## Computed density of states near the Fermi level and maximum atomic spin moment for films with (111) faces

For 9 films with (111) faces, the density of states near the Fermi level and maximum atomic spin moment have been calculated with PBE, using CP2K. The results are collected in the table below.

| crystal | crystal structure | film | DOS within 0.2 eV of the Fermi level (states/eV per atom) | max. spin moment of an atom (μB) |
|---|---|---|---|---|
| Co(111) | fcc | 4.1 Å | 0.8 | 1.712 |
| FeSi2(111) | fluorite | 12.4 Å | 0.8 | 0.000 |
| FePd3(111) | Cu3Au type | 6.7 Å | 0.9 | 3.515 |
| VPt3(111) | Cu3Au type | 4.5 Å | 1.0 | 0.000 |
| Mn3Fe3Pt2(111) | – | 9 Å, Mn at the surface | 1.0 | 3.873 |
| MnNi3(111) | Cu3Au type | 4.1 Å | 1.0 | 4.046 |
| MnPt3(111) | Cu3Au type | 6.7 Å | 1.0 | 4.479 |
| Zr2Ir3Ru3(111) | – | 9 Å, Ru at the surface | 1.2 | 0.000 |
| Fe3Pt(111) | Cu3Au type | 8.6 Å | 1.2 | 3.020 |

For the 3 entries that contain manganese, the mean maximum atomic spin moment amounts to 4.133 μB, as against 1.375 μB for the remainder. Within this set of crystals, the density of states near the Fermi level gives no reliable indication of the maximum atomic spin moment.